The table below collects the minimum optical phonon frequency and c-axis phonon-limited resistivity at 300 K for 16 crystals of three elements, computed with r2SCAN in the unnamed code. The mean atomic mass column isn't a calculated result, since it simply follows from the formula.

| crystal | structure | min. optical phonon at Γ (cm⁻¹) | c-axis phonon-limited resistivity at 300 K (μΩ cm) | mean atomic mass (u) |
|---|---|---|---|---|
| V2CN | P-6m2 | 301.8 | 8 | 32 |
| ZrTi2N3 | P-3m1 | 165.4 | 18 | 38 |
| TiAl2Cu | P-6m2 | 128.2 | 89 | 41 |
| Zr2PC | P-3m1 | 168.6 | 128 | 56 |
| ScHfN2 | R-3m | 182.7 | 11 | 63 |
| ZrHfN2 | P4/mmm | 175.3 | 15 | 74 |
| ZrTaN2 | P-6m2 | 136.8 | 18 | 75 |
| VW2N3 | P-6m2 | 105.2 | 23 | 77 |
| NbRuGe | P-6m2 | 118.0 | 22 | 89 |
| RuMoGe | P-6m2 | 102.3 | 16 | 90 |
| AlCuIr | P3m1 | 94.1 | 18 | 94 |
| Mo2SbAs | P-6m2 | 155.3 | 18 | 97 |
| TiTaRu2 | P4/mmm | 128.5 | 36 | 108 |
| TiAlW2 | P4/mmm | 131.5 | 9 | 111 |
| TaAlIr2 | P4/mmm | 104.4 | 8 | 148 |
| InAu2Sn | P-6m2 | 52.8 | 18 | 157 |

Similar minimum optical phonon frequency doesn't mean similar c-axis phonon-limited resistivity at 300 K, as ZrTi2N3 (165.4 cm⁻¹) and Zr2PC (168.6 cm⁻¹) show with a c-axis phonon-limited resistivity at 300 K of 18 μΩ cm and 128 μΩ cm respectively. Knowing the minimum optical phonon frequency of one of these crystals wouldn't let us guess its c-axis phonon-limited resistivity at 300 K with any confidence.